Table of band gaps for crystals that contain germanium

The data set covers 11 crystals that contain germanium. Their band gaps are computed values, from vdW-DF-cx calculations run in SIESTA 5.4.2. Geometry relaxation was done separately with rev-vdW-DF2, and the resulting structures were used as they stood. Mean atomic masses are included for reference and are derived from the formulae, not from the calculations.

```
crystal             band gap (eV)  mean atomic mass (u)
Ge2PBr (Pmn2_1)               1.1                    64
GeSnSe2 (Pma2)                0.5                    87
GeBi2Sb2I2 (R-3m)             0.2                   141
Ge2TeSe (Pmc2_1)              0.4                    88
ScGe2SbTe5 (P3m1)             0.4                   106
TaSi4Ge2C3 (P3m1)             0.0                    47
Si6Ge3Sn2C5 (P3m1)            0.0                    43
Sc2Ge2Se5 (P-3m1)             0.9                    70
GaGe3BiTe6 (R3m)              0.0                   115
GeSnO2 (Pma2)                 1.7                    56
MgGe2Sn3O6 (P4mm)             1.3                    52
```

The band gap of a crystal here gives little indication of its mean atomic mass.